Survey of minimum direct gaps in crystals that contain oxygen

This table brings together the minimum direct gaps of 11 crystals that contain oxygen. The numbers come from calculations with DD-r2SCANH in VASP 6.6.1. All calculations start from structures relaxed earlier with r2SCAN+D3(BJ). The column with the mean atomic mass needs no calculation, since it follows from the chemical formula.

```
crystal   structure  minimum direct gap (eV)  mean atomic mass (u)
SnO2      CdI2 type                    5.025                    50
H5C9SClO        P-1                    2.925                    12
PtO2      CdI2 type                    3.236                    76
GeO2      CdI2 type                    6.981                    35
RuO4           C2/c                    4.754                    33
BaP2H4O4       Ccce                    8.545                    24
PdO2      CdI2 type                    2.372                    46
FeC5O5         C2/c                    6.870                    18
SiO2      CdI2 type                   11.119                    20
HfO2      CdI2 type                    7.786                    70
NiO2      CdI2 type                    2.040                    30
```

The minimum direct gap does not follow the mean atomic mass in any obvious way here.